### Crystals of space group P4/mmm and their calculated density, Drude plasma energy, Fermi velocity and product of resistivity and mean free path

This entry collects the density, Drude plasma energy, Fermi velocity and product of resistivity and mean free path of 7 crystals of space group P4/mmm. The values are results of r2SCAN+rVV10 calculations performed with the unnamed plane-wave code.

```
crystal,density (g/cm³),Drude plasma energy (eV),mean Fermi velocity (×10⁵ m/s),resistivity × mean free path (×10⁻¹⁶ Ω m²)
IrW,21.14,7.431,8.496,8.2
RhW,16.40,7.290,8.002,7.8
CoW,15.81,6.651,6.100,7.8
AlCuPt2,14.65,4.359,6.594,20.1
AlCuRh2,9.60,4.910,2.896,8.0
NbAlRh2,9.44,6.406,6.074,8.4
AlCuPd2,9.37,4.950,7.376,17.4
```

- Crystals with a higher density tend, on the whole, to have a higher Drude plasma energy as well.
- Compare AlCuPt2 and NbAlRh2: the density is higher for AlCuPt2 (14.65 g/cm³ against 9.44 g/cm³), whereas the Drude plasma energy of AlCuPt2 is lower (4.359 eV against 6.406 eV). This does not follow the tendency.
- At the upper end of the range in density stands IrW, with 21.14 g/cm³. At the lower end stands AlCuPd2, with 9.37 g/cm³.